# Volume per atom and density of crystals that contain molybdenum from calculation

We calculated the volume per atom and density of 9 crystals that contain molybdenum with PBEsol, using SIESTA, and collect the results in the table below.

| crystal | volume per atom (Å³) | density (g/cm³) |
|---|---|---|
| Mg2MoAs2F (P-6m2) | 18.7 | 4.64 |
| CaMgMo2Se8 (I-4) | 25.3 | 4.86 |
| Sr2CaMoO6 (Fm-3m) | 13.9 | 4.87 |
| NaMo6Se8 (R-3) | 20.5 | 6.65 |
| VMoTe4 (P2/m) | 24.4 | 7.47 |
| NbMoN2 (P-3m1) | 10.2 | 8.79 |
| Mo2C (Pbcn) | 12.3 | 9.21 |
| HfW2Mo3C6 (P3m1) | 10.6 | 11.84 |
| WMoN2 (Imm2) | 10.1 | 12.71 |

A larger volume per atom is, for most of the crystals, accompanied by a lower density. This trend is not without exceptions. VMoTe4 has a larger volume per atom than Mg2MoAs2F (24.4 Å³ against 18.7 Å³), yet its density is higher (7.47 g/cm³ against 4.64 g/cm³). VMoTe4 has the larger volume per atom, yet it is denser than Mg2MoAs2F. The reason is the mean atomic mass, 109.55 u for VMoTe4 and 52.23 u for Mg2MoAs2F, which rises by more than the volume does, and density is simply this mass divided by the volume per atom.